Calculations with PBE in FLEUR give the Fermi velocity and density of states near the Fermi level of the 11 crystals of the WC type listed below. All calculations start from structures that had been relaxed with PBEsol. The column of mean atomic masses is derived from the formulas rather than computed.

```
crystal  mean Fermi velocity (×10⁵ m/s)  mean atomic mass (u)  DOS within 0.2 eV of the Fermi level (states/eV per atom)
MnCo                              3.195                 56.94                                                       1.29
TiCu                              2.902                 55.71                                                       1.08
AgIr                              3.271                150.05                                                       1.14
IrMo                              5.873                144.09                                                       0.76
NbC                               3.721                 52.46                                                       0.80
TiCo                              2.255                 53.40                                                       1.34
WN                                7.207                 98.92                                                       0.50
MoP                               6.292                 63.46                                                       0.38
LaY                               2.742                113.91                                                       1.83
AuIr                              2.996                194.59                                                       1.49
CuIr                              3.011                127.88                                                       1.17
```

The highest Fermi velocity belongs to WN (7.207 ×10⁵ m/s), the lowest Fermi velocity to TiCo (2.255 ×10⁵ m/s). There is a tendency for the Fermi velocity to be lower in crystals whose density of states near the Fermi level is higher. Compare MnCo with TiCu: a higher density of states near the Fermi level for MnCo (1.29 states/eV per atom against 1.08 states/eV per atom) comes with a higher Fermi velocity (3.195 ×10⁵ m/s against 2.902 ×10⁵ m/s). In the series CuIr 3.011 ×10⁵ m/s, AgIr 3.271 ×10⁵ m/s, AuIr 2.996 ×10⁵ m/s, only one element changes, moving down its group, yet the Fermi velocity goes up at some steps and down at others.